Crystals that contain bismuth, calculated mean nearest-neighbour distance, elastic constant C11 and band gap

This table contains 9 crystals that contain bismuth and their mean nearest-neighbour distance, elastic constant C11 and band gap, each calculated with rVV10 in the unnamed plane-wave code.

```json
[
  {"crystal": "Ga2GeBi2Te7", "structure": "P-3m1", "mean nearest-neighbour distance (Å)": 2.995, "C11 (GPa)": 46, "band gap (eV)": 0.0},
  {"crystal": "GeBiTe3", "structure": "P-31m", "mean nearest-neighbour distance (Å)": 2.734, "C11 (GPa)": 57, "band gap (eV)": 0.0},
  {"crystal": "Bi5SbTe3Se3", "structure": "P3m1", "mean nearest-neighbour distance (Å)": 3.069, "C11 (GPa)": 75, "band gap (eV)": 0.0},
  {"crystal": "BiTe", "structure": "P-3m1", "mean nearest-neighbour distance (Å)": 3.156, "C11 (GPa)": 67, "band gap (eV)": 0.0},
  {"crystal": "Bi2Sb2S3", "structure": "R-3m", "mean nearest-neighbour distance (Å)": 2.866, "C11 (GPa)": 88, "band gap (eV)": 0.0},
  {"crystal": "GeBi2Sb2Te7", "structure": "P-3m1", "mean nearest-neighbour distance (Å)": 3.100, "C11 (GPa)": 73, "band gap (eV)": 0.3},
  {"crystal": "PbBi2Te2S2", "structure": "R-3m", "mean nearest-neighbour distance (Å)": 3.049, "C11 (GPa)": 79, "band gap (eV)": 0.3},
  {"crystal": "SiBiTe3", "structure": "R-3", "mean nearest-neighbour distance (Å)": 2.651, "C11 (GPa)": 59, "band gap (eV)": 0.4},
  {"crystal": "Bi2TeSe2", "structure": "R-3m", "mean nearest-neighbour distance (Å)": 3.004, "C11 (GPa)": 76, "band gap (eV)": 0.5}
]
```

Bi2Sb2S3 shows the highest elastic constant C11, 88 GPa, while Ga2GeBi2Te7 shows the lowest elastic constant C11, 46 GPa. Within this set, the mean nearest-neighbour distance does not follow the elastic constant C11 in any clear way. The mean elastic constant C11 is 59 GPa among the 3 crystals that contain germanium and 74 GPa among the others.